The Fermi velocity and density of states near the Fermi level of 9 crystals of space group R-3m follow. They were calculated with VASP, using TPSS. Before these calculations, the structures were relaxed with PBE. The mass column needs no calculation. The formula fixes it.

```
crystal  mean Fermi velocity (×10⁵ m/s)  mean atomic mass (u)  DOS within 0.2 eV of the Fermi level (states/eV per atom)
Al2PN                             8.021                    25                                                        0.2
Al2AsP                            7.007                    40                                                        0.3
NbVC2                             4.778                    42                                                        0.4
PbBi                             11.429                   208                                                        0.6
CoAg3                             5.041                    96                                                        0.6
TaVSi2                            3.549                    72                                                        0.8
MgCuO2                            1.309                    30                                                        0.8
TaVGe2                            2.182                    94                                                        1.0
PrCuO2                            0.559                    59                                                        1.1
```

There is a negative tendency. Where the Fermi velocity is higher, the density of states near the Fermi level is mostly lower. Compare PbBi and Al2AsP. The Fermi velocity of PbBi is higher: 11.429 ×10⁵ m/s against 7.007 ×10⁵ m/s. But its density of states near the Fermi level is higher: 0.6 states/eV per atom against 0.3 states/eV per atom. PrCuO2 has the highest density of states near the Fermi level in the table, 1.1 states/eV per atom. Al2PN has the lowest density of states near the Fermi level, 0.2 states/eV per atom.